Here the calculated effective electron mass and band gap are shown for 9 crystals that contain germanium. The values come from MS2 calculations carried out in GPAW. The calculations start from structures that were relaxed earlier with PBE.

```json
[
  {"crystal": "Ga2Ge2O7", "structure": "Fd-3m", "electron mass (mₑ)": 0.15, "band gap (eV)": 0.8},
  {"crystal": "TiGeO3", "structure": "Amm2", "electron mass (mₑ)": 1.59, "band gap (eV)": 2.3},
  {"crystal": "LiAlSiGeO6", "structure": "C2", "electron mass (mₑ)": 0.46, "band gap (eV)": 4.4},
  {"crystal": "ZrHfSiGeO8", "structure": "I-4m2", "electron mass (mₑ)": 1.61, "band gap (eV)": 5.0},
  {"crystal": "Si3Ge3N8", "structure": "P-6", "electron mass (mₑ)": 0.34, "band gap (eV)": 3.4},
  {"crystal": "RbGeIBr2", "structure": "P4/mmm", "electron mass (mₑ)": 0.09, "band gap (eV)": 0.5},
  {"crystal": "SiGeO4", "structure": "I-4", "electron mass (mₑ)": 0.55, "band gap (eV)": 5.0},
  {"crystal": "In2Ge2O7", "structure": "Fd-3m", "electron mass (mₑ)": 0.17, "band gap (eV)": 1.3},
  {"crystal": "ZrHfGe2O8", "structure": "I-4m2", "electron mass (mₑ)": 0.48, "band gap (eV)": 4.5}
]
```

As a general tendency, the band gap and the effective electron mass rise together: crystals whose band gap is larger usually have a larger effective electron mass. This does not hold for LiAlSiGeO6 and TiGeO3. Although LiAlSiGeO6 has the larger band gap of the two (4.4 eV against 2.3 eV), its effective electron mass is smaller, at 0.46 mₑ against 1.59 mₑ.